Density, mean nearest-neighbour distance and lattice parameter c of crystals of space group C2/m that contain nitrogen

The table lists density, mean nearest-neighbour distance and lattice parameter c for 6 crystals of space group C2/m that contain nitrogen, calculated with rVV10 in VASP 6.6.1. Mean atomic mass is fixed by the formula, so it is not a result of these calculations.

<table>
<tr><th>crystal</th><th>density (g/cm³)</th><th>mean atomic mass (u)</th><th>mean nearest-neighbour distance (Å)</th><th>c (Å)</th></tr>
<tr><td>H4C9N2O</td><td>1.7</td><td>9.76</td><td>1.2112</td><td>3.710</td></tr>
<tr><td>BSbN2</td><td>4.7</td><td>40.15</td><td>1.6270</td><td>5.000</td></tr>
<tr><td>AlBN2</td><td>2.4</td><td>16.45</td><td>1.5415</td><td>5.018</td></tr>
<tr><td>B2AsN</td><td>4.1</td><td>27.64</td><td>1.6433</td><td>5.383</td></tr>
<tr><td>ScBN2</td><td>3.7</td><td>20.95</td><td>1.6561</td><td>5.552</td></tr>
<tr><td>InBN2</td><td>5.4</td><td>38.41</td><td>1.6321</td><td>5.635</td></tr>
</table>

A larger mean nearest-neighbour distance is mostly found in crystals whose lattice parameter c is larger. AlBN2 does not fit this trend. Its lattice parameter c is larger than that of BSbN2 (5.018 Å against 5.000 Å), yet its mean nearest-neighbour distance is smaller (1.5415 Å against 1.6270 Å). Of all crystals here, InBN2 has the largest lattice parameter c and H4C9N2O the smallest.